### C-axis product of resistivity and mean free path and basal-plane Drude plasma energy of crystals of space group P3m1

This table holds calculated values of c-axis product of resistivity and mean free path and basal-plane Drude plasma energy for 9 crystals of space group P3m1. The calculations used PBEsol and were run in VASP. The mean atomic mass column is computed from the chemical formula alone.

\begin{tabular}{lrrr}
\hline
crystal & mean atomic mass (u) & c-axis product of resistivity and mean free path (×10⁻¹⁶ Ω m²) & basal-plane Drude plasma energy (eV) \\
\hline
Ge5C & 62.5 & 330.788 & 1.873 \\
Si5C & 25.4 & 91.789 & 2.218 \\
Sn5C & 100.9 & 61.659 & 2.941 \\
HfMoN & 96.1 & 14.384 & 4.486 \\
Ni3PtSiGe & 78.6 & 13.336 & 5.527 \\
Ti2Ta2CN & 80.6 & 11.975 & 2.713 \\
AgAu & 152.4 & 11.685 & 8.894 \\
TaNbCN & 75.0 & 8.367 & 3.938 \\
TaRuCN & 77.0 & 7.277 & 4.535 \\
\hline
\end{tabular}

The table shows a tendency for the c-axis product of resistivity and mean free path to drop as the basal-plane Drude plasma energy rises. Compare Ni3PtSiGe and TaNbCN: the basal-plane Drude plasma energy is 5.527 eV for Ni3PtSiGe and 3.938 eV for TaNbCN, while the c-axis product of resistivity and mean free path is 13.336 ×10⁻¹⁶ Ω m² and 8.367 ×10⁻¹⁶ Ω m². Against the tendency, the c-axis product of resistivity and mean free path of Ni3PtSiGe is larger. The basal-plane Drude plasma energy spans from 1.873 eV for Ge5C to 8.894 eV for AgAu.